In the table I have put together the density of states near the Fermi level and substitution energy of 11 point defects in crystals that contain vanadium. I calculated every value myself in VASP 6.6.1 at the r2SCAN level.

| crystal | crystal structure | defect | DOS within 0.4 eV of the Fermi level (states/eV per atom) | substitution energy (eV) |
|---|---|---|---|---|
| V3Si | Pm-3n | Mo-doped, cell of 32 atoms | 1.1 | 0.0 |
| VRu | CsCl type | Mo-doped, cell of 32 atoms | 1.2 | 0.9 |
| TiVSi2 | Cmmm | Hf-doped, cell of 32 atoms | 0.6 | 0.0 |
| VB2 | P6/mmm | W-doped, cell of 24 atoms | 0.4 | 2.0 |
| VO2 | P4_2/mnm | Rh-doped, cell of 24 atoms | 0.3 | 4.7 |
| V3Pd | Pm-3n | Ti-doped, cell of 32 atoms | 1.2 | -0.4 |
| ZrV2 | cubic Laves | Ta-doped, cell of 24 atoms | 1.8 | -0.5 |
| VIr3 | Cu3Au type | Co-doped, cell of 32 atoms | 0.6 | 0.8 |
| TiV3Al2C2 | P3m1 | Ga-doped, cell of 32 atoms | 0.5 | 0.0 |
| V15Ru | Pm-3m | Fe-doped, cell of 32 atoms | 1.3 | 0.0 |
| V5S4 | I4/m | Te-doped, cell of 27 atoms | 0.6 | 2.3 |

The density of states near the Fermi level ranges from 0.3 states/eV per atom for Rh-doped VO2 to 1.8 states/eV per atom for Ta-doped ZrV2. As far as I can see, the density of states near the Fermi level tends to be lower where the substitution energy is higher, with some exceptions. An example that breaks the pattern is Mo-doped VRu compared with Hf-doped TiVSi2. Its substitution energy (0.9 eV) is higher than that of Hf-doped TiVSi2 (0.0 eV), and still its density of states near the Fermi level (1.2 states/eV per atom) is higher than the 0.6 states/eV per atom of Hf-doped TiVSi2. The comparison of Co-doped VIr3 with Ga-doped TiV3Al2C2 breaks the tendency too: Co-doped VIr3 has a higher substitution energy, 0.8 eV rather than 0.0 eV, but a density of states near the Fermi level that is higher, 0.6 states/eV per atom rather than 0.5 states/eV per atom. Here the defects carry no charge, and their energies assume that atoms are exchanged with the pure elements.